## Computed Young's modulus and volume per atom of crystals that contain sulfur

The Young's modulus and volume per atom shown in the table for 13 crystals that contain sulfur are not measured but computed, using PET-OMat-S as implemented in UPET 0.3.1.

\begin{tabular}{lrrr}
\hline
crystal & structure & Young's modulus (GPa) & volume per atom (Å³) \\
\hline
GaTlSeS & P4/mmm & 36 & 23.6 \\
Mg2Hg2TeSe2S & Pm & 39 & 29.3 \\
Cd3Ni3S4 & Pm & 41 & 20.3 \\
Hg5Te4S & I4/mmm & 41 & 28.0 \\
LiNiSe2S2 & P2/m & 50 & 18.2 \\
Pb2TeS & R-3m & 53 & 31.0 \\
ZnCu2SnTeSe2S & P1 & 62 & 24.2 \\
Nb2InAsS4 & P-3m1 & 65 & 20.5 \\
Mg2Zn4SeS5 & P3m1 & 67 & 21.7 \\
AgS3 & Im-3m & 75 & 17.5 \\
NiS3 & Pmmm & 113 & 14.5 \\
TaNbS8 & P422 & 122 & 18.6 \\
ZrHfSiGeS2 & Pmm2 & 206 & 17.3 \\
\hline
\end{tabular}

If we order the crystals by Young's modulus, we see that those with a higher Young's modulus mostly have a smaller volume per atom, though not in every case. A counterexample is provided by Pb2TeS, whose Young's modulus of 53 GPa is higher than the 36 GPa of GaTlSeS, while its volume per atom (31.0 Å³) is nevertheless larger than the 23.6 Å³ of GaTlSeS. The volume per atom ranges from 14.5 Å³ for NiS3 up to 31.0 Å³ for Pb2TeS, so these two crystals mark the smallest and the largest volume per atom in the table. Averaged over the 4 crystals that contain tellurium, the volume per atom comes to 28.1 Å³. The remaining crystals give a mean of 19.1 Å³.